# Crystals that contain silicon: densities of states near the Fermi level

Table contents: densities of states near the Fermi level of 11 crystals that contain silicon, from PBE calculations performed with FLEUR. Geometries were taken from a preceding PBEsol relaxation. Mean atomic masses are derived from the formulae and do not result from the calculations.

```
crystal	structure	DOS within 0.2 eV of the Fermi level (states/eV per atom)	mean atomic mass (u)
AlCo2Si2	P-3m1	0.290	40.20
TaNbV2Si4	Pmm2	0.414	61.01
Zn3Pt3Si2	Pmmm	0.304	104.69
YAl2Si2	P-3m1	0.324	39.81
Si2GeC	P-4m2	0.218	35.20
Zr3HfSi4	Pm	0.244	70.56
Pt6Si2Pb	P-62m	0.218	159.32
HfTaSi2	Pmmn	0.414	103.90
HfTaSi2Ge2	C2	0.260	93.48
Ti3WSi4	Pmmm	0.548	54.97
ZrTi2TaSi4	Pmm2	0.568	60.03
```

For the subset of 4 crystals that contain tantalum, the mean density of states near the Fermi level is 0.414 states/eV per atom. For the remaining crystals it is 0.307 states/eV per atom. No clear relation between density of states near the Fermi level and mean atomic mass is apparent in this set.